We report the ionisation energy and electron affinity of 8 films with (110) faces that contain arsenic, calculated at the HSE06 level with VASP 6.6.1. Prior to these calculations, all structures were relaxed using PBEsol.

| crystal | crystal structure | film | ionisation energy (eV) | electron affinity (eV) |
|---|---|---|---|---|
| GaAs(110) | zinc blende | 8.0 Å | 5.361 | 3.694 |
| TiRhAs(110) | – | 8 Å, As at the surface | 4.382 | 3.770 |
| Ga2SbAs(110) | – | 9 Å, As at the surface | 5.078 | 3.830 |
| InAs(110) | zinc blende | 10.8 Å | 5.234 | 3.903 |
| Ti2Rh2SbAs(110) | – | 8 Å, Sb at the surface | 4.418 | 3.985 |
| Al2SbAs(110) | – | 8 Å, Sb at the surface | 5.193 | 4.039 |
| MgGeAs2(110) | I-42d | 10.6 Å | 5.644 | 4.109 |
| B7As5N2(110) | – | 12 Å, N at the surface | 5.068 | 4.482 |

Values of the electron affinity range from 3.694 eV for GaAs(110) to 4.482 eV for B7As5N2(110). The data provide no clear evidence of a correlation between the ionisation energy and the electron affinity.